Calculated band gaps for crystals that contain barium

This table holds calculated band gaps for 15 crystals that contain barium. The calculations used PBE and were run in ABINIT. For the structures, I used the result of a relaxation with PBEsol done before these runs. Unlike the other columns, the mean atomic mass follows from the formula alone and needs no calculation.

| crystal | band gap (eV) | mean atomic mass (u) |
|---|---|---|
| BaTiAl2O6 (I-42m) | 1.5 | 33.52 |
| BaSrZr2O6 (Pmm2) | 3.3 | 50.34 |
| BaHgAs (P6_3/mmc) | 0.0 | 137.61 |
| BaNbPt4 (F-43m) | 0.0 | 168.43 |
| BaHCl (P4/nmm) | 3.2 | 57.93 |
| Ba2IClF2 (P4mm) | 4.5 | 79.17 |
| Ba3P2O8 (R-3m) | 5.4 | 46.30 |
| Ba2ScTaO6 (P4/mmm) | 1.2 | 59.66 |
| BaZrPt4 (F-43m) | 0.0 | 168.15 |
| Ba2TaInO6 (P4/mmm) | 0.6 | 66.64 |
| Ba2HfTe4 (I4/mmm) | 0.0 | 137.65 |
| BaSrCa8 (P4/m) | 0.0 | 54.56 |
| Ba2ZrPbO6 (P4/mmm) | 0.5 | 66.91 |
| BaIn (CsCl type) | 0.0 | 126.08 |
| BaSrTi2O6 (Fm-3m) | 1.9 | 41.67 |

Where the band gap is larger, the mean atomic mass is mostly lower. Against this trend, Ba2IClF2 has a mean atomic mass of 79.17 u, which is higher than the 54.56 u of BaSrCa8, although its band gap of 4.5 eV is larger than the 0.0 eV of BaSrCa8. I found a further exception in BaSrZr2O6 and BaTiAl2O6. The band gap of BaSrZr2O6 is larger (3.3 eV versus 1.5 eV for BaTiAl2O6), but its mean atomic mass is higher than that of BaTiAl2O6 (50.34 u versus 33.52 u).